# Computed surface energy and mean nearest-neighbour distance for films that contain indium

The table below gives the surface energy and mean nearest-neighbour distance of 13 films that contain indium. All values were obtained from CHGNet 0.3.0 calculations carried out in the chgnet package.

```json
[
  {"crystal": "NaInO2(10-10)", "crystal structure": "R-3m", "film": "5.7 Å", "surface energy (J/m²)": 1.31, "mean nearest-neighbour distance (Å)": 2.15},
  {"crystal": "Sc4AlInN6(010)", "crystal structure": "C2/m", "film": "14.0 Å", "surface energy (J/m²)": 1.25, "mean nearest-neighbour distance (Å)": 2.13},
  {"crystal": "MnInNi2(110)", "crystal structure": "Heusler", "film": "6.3 Å", "surface energy (J/m²)": 0.90, "mean nearest-neighbour distance (Å)": 2.53},
  {"crystal": "AlGaIn2N4(11-20)", "crystal structure": "P3m1", "film": "6.7 Å", "surface energy (J/m²)": 0.75, "mean nearest-neighbour distance (Å)": 1.94},
  {"crystal": "AlIn3N4(11-20)", "crystal structure": "P3m1", "film": "3.4 Å", "surface energy (J/m²)": 0.70, "mean nearest-neighbour distance (Å)": 1.98},
  {"crystal": "InCuO2(11-20)", "crystal structure": "R-3m", "film": "6.7 Å", "surface energy (J/m²)": 0.50, "mean nearest-neighbour distance (Å)": 1.90},
  {"crystal": "Al2InSb3(11-20)", "crystal structure": "P3m1", "film": "6.7 Å", "surface energy (J/m²)": 0.25, "mean nearest-neighbour distance (Å)": 2.67},
  {"crystal": "Ga2In3As5(100)", "crystal structure": "I-4m2", "film": "6.4 Å", "surface energy (J/m²)": 0.20, "mean nearest-neighbour distance (Å)": 2.55},
  {"crystal": "AlInSbN(11-20)", "crystal structure": "P3m1", "film": "7.8 Å", "surface energy (J/m²)": 0.19, "mean nearest-neighbour distance (Å)": 2.12},
  {"crystal": "GaInSbAs(11-20)", "crystal structure": "R3m", "film": "6.5 Å", "surface energy (J/m²)": 0.18, "mean nearest-neighbour distance (Å)": 2.57},
  {"crystal": "In3SbP2(100)", "crystal structure": "Imm2", "film": "8.6 Å", "surface energy (J/m²)": 0.16, "mean nearest-neighbour distance (Å)": 2.58},
  {"crystal": "InBi(100)", "crystal structure": "P4/nmm", "film": "7.3 Å", "surface energy (J/m²)": 0.09, "mean nearest-neighbour distance (Å)": 3.02},
  {"crystal": "K2InTl(110)", "crystal structure": "F-43m", "film": "5.8 Å", "surface energy (J/m²)": -0.06, "mean nearest-neighbour distance (Å)": 3.21}
]
```

The highest surface energy in the table is that of NaInO2(10-10) (1.31 J/m²), and the lowest is that of K2InTl(110) (-0.06 J/m²). In general, the surface energy tends to be lower where the mean nearest-neighbour distance is larger. This tendency is not without exceptions. NaInO2(10-10) has a larger mean nearest-neighbour distance than InCuO2(11-20) (2.15 Å against 1.90 Å), yet its surface energy is higher (1.31 J/m² against 0.50 J/m²). MnInNi2(110) and In3SbP2(100) have almost the same mean nearest-neighbour distance (2.53 Å and 2.58 Å) but clearly different values of the surface energy (0.90 J/m² and 0.16 J/m²).